A computational survey of formation energy, minimum optical phonon frequency and maximum zone-centre phonon frequency without LO shift in crystals that contain fluorine

Using SevenNet at the SevenNet-0 level, I obtained the formation energy, minimum optical phonon frequency and maximum zone-centre phonon frequency without LO shift for 15 crystals that contain fluorine, as tabulated below. The mean atomic mass in the table is not a result of the calculations but follows directly from each formula.

\begin{tabular}{lrrrrr}
\hline
crystal & structure & mean atomic mass (u) & formation energy (eV/atom) & min. optical phonon at Γ (cm⁻¹) & max. phonon at Γ, no LO shift (cm⁻¹) \\
\hline
MgF2 & rutile & 21 & -3.506 & 100 & 467 \\
ScHgF4 & R-3m & 54 & -2.835 & 51 & 467 \\
Y4As3F3 & P2/m & 64 & -2.358 & -27 & 421 \\
Ca3PbF8 & Pm-3m & 40 & -3.507 & 75 & 372 \\
NaZnHF2 & Pmmm & 25 & -1.569 & -99 & 1855 \\
RbIF2 & R-3m & 63 & -1.799 & 51 & 354 \\
Na2YS2F & Cmmm & 36 & -1.966 & 63 & 374 \\
NaZn2TlF6 & Pmm2 & 47 & -2.261 & 59 & 437 \\
CdPb2F6 & I4/mmm & 71 & -2.195 & -83 & 387 \\
SbS2F & P4\_2/mmc & 51 & -0.196 & -304 & 272 \\
Au2O3F & R-3m & 77 & -0.164 & -148 & 521 \\
SrCuOF & P4/nmm & 47 & -2.040 & -183 & 373 \\
Hg2AsF & P3m1 & 124 & -0.407 & -51 & 253 \\
NaScF4 & R-3m & 24 & -3.508 & 122 & 455 \\
KSrGeO3F & P-6m2 & 38 & -2.218 & -138 & 786 \\
\hline
\end{tabular}

Crystals with a higher minimum optical phonon frequency tend to have a lower formation energy. Compare RbIF2 and KSrGeO3F. The minimum optical phonon frequency of RbIF2 is higher (51 cm⁻¹ against -138 cm⁻¹), but its formation energy is higher (-1.799 eV/atom against -2.218 eV/atom), contrary to the tendency. Na2YS2F is a further exception: its minimum optical phonon frequency is higher than that of Y4As3F3 (63 cm⁻¹ against -27 cm⁻¹), yet its formation energy is higher than that of Y4As3F3 (-1.966 eV/atom against -2.358 eV/atom). The formation energy ranges from -3.508 eV/atom for NaScF4 to -0.164 eV/atom for Au2O3F. The table lists the computed phonon frequencies, with imaginary ones written as negative values. A structure with such a frequency is not stable in the form I considered.